**Calculated mean nearest-neighbour distance, density of states near the Fermi level and Fermi velocity of crystals of space group I4/mmm**

This table contains 15 crystals of space group I4/mmm and their mean nearest-neighbour distance, density of states near the Fermi level and Fermi velocity, each calculated with PBE in the unnamed plane-wave code.

| crystal | mean nearest-neighbour distance (Å) | DOS within 0.2 eV of the Fermi level (states/eV per atom) | mean Fermi velocity (×10⁵ m/s) |
|---|---|---|---|
| TaAl3 | 2.7286 | 0.163 | 3.5 |
| Al2Pt | 2.6011 | 0.241 | 9.7 |
| Al2Ni | 2.5491 | 0.268 | 7.9 |
| TaSi2 | 2.6881 | 0.284 | 7.4 |
| LuAg2 | 3.0089 | 0.378 | 6.4 |
| ScAg2 | 2.9297 | 0.425 | 5.0 |
| MgIn3 | 3.2571 | 0.438 | 12.2 |
| Al2Co | 2.5076 | 0.497 | 3.2 |
| HfSi2 | 2.6832 | 0.679 | 5.3 |
| Hf2Cd | 3.0768 | 0.696 | 3.3 |
| FePt2 | 2.6629 | 0.703 | 5.2 |
| Pt3W | 2.7712 | 0.716 | 4.1 |
| TiAl2Ir | 2.6811 | 0.779 | 2.8 |
| NbAl2Ni | 2.6750 | 0.839 | 2.8 |
| Cr2Tl | 2.5719 | 0.969 | 2.9 |

Of the crystals listed, MgIn3 has the largest mean nearest-neighbour distance (3.2571 Å) and Al2Co the smallest mean nearest-neighbour distance (2.5076 Å). Within this set, the mean nearest-neighbour distance does not follow the Fermi velocity in any clear way.